Table of band gaps for crystals of three elements

Listed here are 10 crystals of three elements with their band gaps. The values come from calculations with LDA, run in GPAW. The geometries used here come from an earlier relaxation with rev-vdW-DF2. The mean atomic mass is not a calculated result. It follows from the chemical formula.

```
crystal,mean atomic mass (u),band gap (eV)
HfWTe4 (P3m1),145.5,0.000
CrPCl (P3m1),39.5,0.230
HgSnS2 (P4mm),95.9,0.000
CdSn5O6 (P4mm),66.8,0.218
SnTeSe (P-3m1),108.4,0.000
Ge3SnSe4 (P2_1/m),81.6,0.440
CrSiTe3 (R-3),92.6,0.365
SrSnO2 (P2_1/m),59.6,1.650
HgSnS2 (P-6m2),95.9,0.000
SiBiI (P3m1),121.3,0.000
```

In most cases, a crystal whose band gap is larger has a lower mean atomic mass. Ge3SnSe4 runs against this tendency: its band gap of 0.440 eV is larger than that of CrPCl (0.230 eV), yet its mean atomic mass, 81.6 u, is higher than the 39.5 u of CrPCl. Another exception is formed by CrSiTe3 and CdSn5O6, since CrSiTe3 combines the larger band gap (0.365 eV, versus 0.218 eV for CdSn5O6) with a mean atomic mass that is higher (92.6 u, versus 66.8 u).